# Table of longitudinal speed of sound, Young's modulus, lattice parameter a and transverse speed of sound for crystals of space group Im-3m

For 16 crystals of space group Im-3m I calculated the longitudinal speed of sound, Young's modulus, lattice parameter a and transverse speed of sound with PET-MAD-S 1.6 in UPET. The results are in the table that follows.

```
crystal   longitudinal speed of sound (km/s)  Young's modulus (GPa)  a (Å)  transverse speed of sound (km/s)
Sc4CuAu3                               4.088                 106.16   6.72                             2.098
Nb3W5                                  4.439                 212.82   6.44                             2.338
Ta7Nb                                  3.345                  88.04   6.62                             1.429
Al4Co3Ru                               7.472                 337.88   5.75                             4.566
Sc4Cu3Au                               4.609                 106.05   6.58                             2.486
La4Mg3Zn                               3.392                  39.90   7.86                             1.794
Th4As3P                                3.154                  38.20   7.24                             1.136
MgSc3Ag4                               4.264                  78.24   6.81                             2.182
Cs3RbCl4                               2.996                  30.13   8.20                             1.819
Al4CoRu3                               6.951                 304.10   5.90                             3.998
Mg3ScAg4                               4.239                  78.20   6.68                             2.207
CsRb3Au4                               1.871                  20.40   8.25                             1.082
AlGa3F12                               7.597                 168.48   7.44                             4.191
Cs3RbAu4                               1.805                  19.47   8.43                             1.056
Cs3RbI4                                2.296                  19.73   9.12                             1.360
Mg4Ag3Au                               3.981                  81.79   6.57                             2.075
```

The data show a positive link between longitudinal speed of sound and transverse speed of sound, although some crystals may not follow it. I find that Ta7Nb and Cs3RbCl4 break the tendency. Ta7Nb has the higher longitudinal speed of sound (3.345 km/s to 2.996 km/s), while its transverse speed of sound, 1.429 km/s, is lower than that of Cs3RbCl4, 1.819 km/s. I find the highest transverse speed of sound for Al4Co3Ru, 4.566 km/s, and the lowest transverse speed of sound for Cs3RbAu4, 1.056 km/s. Averaged over the 3 crystals that contain aluminium, the transverse speed of sound is 4.252 km/s, against 1.774 km/s for the rest.